**Computed band gap, volume per atom and density for crystals that contain chlorine**

Let me start with what is in the table: 14 crystals that contain chlorine and their band gap, volume per atom and density, each value from a VASP 6.6.1 calculation with r2SCAN+D4.

```
crystal             band gap (eV)  volume per atom (Å³)  density (g/cm³)
BiClO (P4/nmm)              3.015                18.706              7.7
Bi4Se3SCl4 (Pm)             2.022                27.822              6.2
Bi2SeSCl2 (Pmc2_1)          2.128                27.475              6.0
Cu2ICl (P-4m2)              1.191                22.806              5.3
Ag5PS4Cl2 (Amm2)            1.885                21.080              5.1
BaClF (P4/nmm)              5.943                23.125              4.6
CdSCl (P2_1/m)              0.000                22.227              4.5
MgHgCl4 (P-4m2)             2.838                26.814              3.8
K4Br3Cl (Im-3m)             5.021                29.895              3.0
Li6BrClO2 (P4/mmm)          5.302                11.694              2.7
MgCl2 (R-3m)                6.474                22.189              2.4
NaCl (rock salt)            6.122                21.414              2.3
LiCl (I4/mmm)               6.438                19.947              1.8
LiCl (wurtzite)             6.725                20.173              1.7
```

On the whole, band gap and density pull in opposite directions, in the sense that crystals whose band gap is larger mostly have a lower density. Not every pair fits. With 3.015 eV, BiClO has a larger band gap than CdSCl (0.000 eV), and still its density of 7.7 g/cm³ is higher than that of CdSCl, 4.5 g/cm³. Here's one grouping: 4 crystals that contain sulfur, with a mean band gap of 1.509 eV, and the others, with a mean of 4.907 eV.

These are calculations, so they do not show whether every crystal here can be made. A few exist only on paper.